## Calculated band gap, volume per atom and density of crystals of space group P-4m2

The table below lists the band gap, volume per atom and density of 8 crystals of space group P-4m2, as calculated with r2SCAN in the unnamed plane-wave code. It should be kept in mind that the mean atomic mass depends only on the formula and is not a computed result.

```
crystal        band gap (eV)  mean atomic mass (u)  volume per atom (Å³)  density (g/cm³)
Mn2Al2CoNiSi2          0.000                 42.20                  11.0             6.39
ZnGaN2                 0.000                 40.78                  11.6             5.86
Li2Zn2AsP              1.296                 41.76                  16.3             4.25
Hf2SiGeS2              0.000                 86.97                  17.0             8.51
Si3GeO8                5.558                 23.74                  17.8             2.22
Sc2Au2GeSn             0.289                112.53                  21.4             8.74
Ga3AlAs4               1.288                 66.98                  22.8             4.88
AlAgSe2                1.313                 73.20                  24.6             4.94
```

On the whole, a larger band gap is accompanied by a lower density, though some exceptions occur. An exception to this is found in Sc2Au2GeSn and Mn2Al2CoNiSi2. The band gap of Sc2Au2GeSn is larger (0.289 eV against 0.000 eV), yet its density is higher, at 8.74 g/cm³ compared with 6.39 g/cm³.